## Effective hole mass, lattice parameter a and phonon-limited electron mobility at 300 K of crystals with the half-Heusler structure

I calculated the effective hole mass, lattice parameter a and phonon-limited electron mobility at 300 K of 9 crystals with the half-Heusler structure with r2SCAN, using VASP, and collected the results in the table below. For the mobility, the bands were fitted to HSE06 in VASP, and the electron–phonon couplings come from a GGA in Quantum ESPRESSO. The column with the mean atomic mass comes from the formulas, not from the calculations.

\begin{tabular}{lrrrr}
\hline
crystal & mean atomic mass (u) & hole mass (mₑ) & a (Å) & electron mobility at 300 K (cm²/(V s)) \\
\hline
ScPdP & 61 & 0.216 & 5.9775 & 60.87 \\
ScPdAs & 75 & 0.192 & 6.1040 & 70.13 \\
ScPdSb & 91 & 0.266 & 6.3482 & 95.57 \\
TaTlPt & 193 & 0.544 & 6.2791 & 125.81 \\
ZrRhAs & 90 & 0.333 & 6.0750 & 136.65 \\
NbRuBi & 134 & 0.637 & 6.2768 & 331.33 \\
LiGaC & 30 & 0.277 & 4.9495 & 517.98 \\
TaIrSi & 134 & 0.675 & 5.9215 & 605.78 \\
LiAlC & 15 & 0.429 & 4.8968 & 983.00 \\
\hline
\end{tabular}

In this table LiAlC reaches the highest phonon-limited electron mobility at 300 K, 983.00 cm²/(V s), while ScPdP has the lowest phonon-limited electron mobility at 300 K, 60.87 cm²/(V s). As a rule, the effective hole mass is larger where the phonon-limited electron mobility at 300 K is higher, though not in every case.

LiGaC has a higher phonon-limited electron mobility at 300 K than TaTlPt (517.98 cm²/(V s) against 125.81 cm²/(V s)), yet its effective hole mass is smaller (0.277 mₑ against 0.544 mₑ). The mean phonon-limited electron mobility at 300 K comes to 75.52 cm²/(V s) over the 3 crystals that contain palladium, and to 450.09 cm²/(V s) over all others. In the series ScPdP 60.87 cm²/(V s), ScPdAs 70.13 cm²/(V s), ScPdSb 95.57 cm²/(V s), only one element changes, moving down a group of the periodic table, and the phonon-limited electron mobility at 300 K rises at every step.